Calculated band gap and formation energy of crystals that contain indium

The following table contains band gap and formation energy for 9 crystals that contain indium. The values were calculated with SIESTA at the PBE level. Mean atomic masses are obtained from the formulas alone and were not calculated.

| crystal | structure | mean atomic mass (u) | band gap (eV) | formation energy (eV/atom) |
|---|---|---|---|---|
| InH2F | P4/mmm | 34 | 0.00 | -0.67 |
| Al2Ga3InN6 | P3m1 | 38 | 0.98 | -0.77 |
| YSc2In2N5 | C2/m | 48 | 1.40 | -1.15 |
| In2GeSnO7 | Cm | 48 | 1.22 | -1.46 |
| Ga3In2N5 | R-3m | 51 | 0.25 | 0.03 |
| Al5Ga2InAs6P2 | Pm | 56 | 1.15 | -0.45 |
| GaIn3N4 | Pm | 59 | 0.00 | -0.12 |
| Mg3In3Si2 | Pm | 59 | 0.00 | 0.08 |
| In4SbAs2P | Pmm2 | 95 | 0.00 | -0.20 |

Crystals with a higher formation energy tend to have a smaller band gap. An exception is formed by Ga3In2N5 and InH2F: the formation energy of Ga3In2N5 (0.03 eV/atom) is higher than that of InH2F (-0.67 eV/atom), yet its band gap (0.25 eV) is larger than that of InH2F (0.00 eV).